The shear modulus, elastic constant C12, elastic constant C44 and mean nearest-neighbour distance of crystals of space group Pm-3m that contain arsenic

For 8 crystals of space group Pm-3m that contain arsenic, the table gives the shear modulus, elastic constant C12, elastic constant C44 and mean nearest-neighbour distance as calculated with PET-MAD-S 1.6 in UPET.

```
crystal   shear modulus (GPa)  C12 (GPa)  C44 (GPa)  mean nearest-neighbour distance (Å)
Ca3AsF3                    33         16      27.83                                2.682
Mg3GaAs                    15         13       7.33                                2.701
As                         28         30      14.45                                2.712
Lu4As3P                    70         28      58.60                                2.814
Ca3AsCl3                   28         12      21.62                                2.874
Ca3AsBr3                   25         10      18.63                                2.962
Ca3AsI3                    20         10      15.00                                3.112
La4SbAs3                   40         15      29.21                                3.131
```

At the extremes of shear modulus stand Lu4As3P with 70 GPa and Mg3GaAs with 15 GPa. As a tendency, crystals whose shear modulus is higher also have a higher elastic constant C44. The tendency does not hold for As and Ca3AsBr3: the shear modulus of As is higher (28 GPa against 25 GPa), but its elastic constant C44, 14.45 GPa, is lower than that of Ca3AsBr3, 18.63 GPa.